Band gap and effective electron mass in a set of crystals of four elements

This section reports calculated values of the band gap and effective electron mass for 8 crystals of four elements. All calculations were carried out in Quantum ESPRESSO at the PBEsol level.

| crystal | structure | band gap (eV) | electron mass (mₑ) |
|---|---|---|---|
| KLa2TaO6 | P2_1/c | 4.1 | 0.893 |
| ZrHfGe2O8 | C222 | 3.1 | 0.557 |
| Sr3ZrHf2O9 | P4/mmm | 3.5 | 0.508 |
| CaMgCo4S8 | F-43m | 0.7 | 0.410 |
| BaMgSO | R3m | 2.5 | 0.306 |
| Mg2ZnCdO4 | R-3m | 1.8 | 0.253 |
| Sc3AlInN5 | I4mm | 0.3 | 0.239 |
| CsKSn2P2 | P3m1 | 0.7 | 0.134 |

- Among the entries, KLa2TaO6 has the largest band gap, at 4.1 eV, and Sc3AlInN5 has the smallest band gap, at 0.3 eV.
- In general, the band gap is larger where the effective electron mass is larger.
- The trend does not hold for all pairs. The effective electron mass of CaMgCo4S8 is larger than that of Mg2ZnCdO4 (0.410 mₑ against 0.253 mₑ), but its band gap is smaller (0.7 eV against 1.8 eV).
- Separating out the 5 crystals that contain oxygen gives a mean band gap of 3.0 eV for this subset and 0.6 eV for the others.